Band gaps of crystals that contain gallium

The table lists band gaps for 6 crystals that contain gallium, calculated with SG4 in VASP 6.6.1. The column of mean atomic mass was taken from the formulas, not computed.

| crystal | structure | band gap (eV) | mean atomic mass (u) |
|---|---|---|---|
| MgGa2SiAs4 | I-4 | 0.50 | 61.44 |
| Sc2GaCu | P4/mmm | 0.00 | 55.80 |
| GaN | rock salt | 0.61 | 41.87 |
| Ga3AlN4 | R3m | 2.11 | 36.52 |
| MgAlGaO4 | Imma | 3.90 | 26.43 |
| Mg2Al3GaO8 | R-3m | 4.41 | 23.38 |

The band gap and the mean atomic mass tend to move in opposite directions across the table. Counterexample: MgGa2SiAs4, band gap 0.50 eV, mean atomic mass 61.44 u, against Sc2GaCu, band gap 0.00 eV, mean atomic mass 55.80 u. The band gap is larger for MgGa2SiAs4, the mean atomic mass higher. 3 entries contain aluminium. Their band gap averages 3.47 eV, compared with 0.37 eV for the others.